For 6 crystals of space group C222 that contain oxygen, the minimum direct gaps were calculated with PBE0 using VASP 6.6.1. The results are given below. Structural relaxation preceded these calculations and was carried out with PBEsol. The mean atomic mass is not a calculated result but follows from the formula.

```
crystal    minimum direct gap (eV)  mean atomic mass (u)
Si2SnO6                       5.92                 30.10
TiSi2O6                       6.89                 22.23
HfTi3O8                       4.54                 37.51
ZrHfTi2O8                     4.46                 41.12
ZrSi2O6                       7.72                 27.04
HfSi2O6                       7.68                 36.74
```

The mean atomic mass is mostly lower where the minimum direct gap is larger, though not in every case. The tendency does not hold for ZrSi2O6 and TiSi2O6. The minimum direct gap of ZrSi2O6 is larger, 7.72 eV against 6.89 eV, but its mean atomic mass, 27.04 u, is higher than that of TiSi2O6, 22.23 u. In the series TiSi2O6 6.89 eV, ZrSi2O6 7.72 eV, HfSi2O6 7.68 eV, one element is replaced by the next one down its group, but the minimum direct gap neither rises nor falls throughout.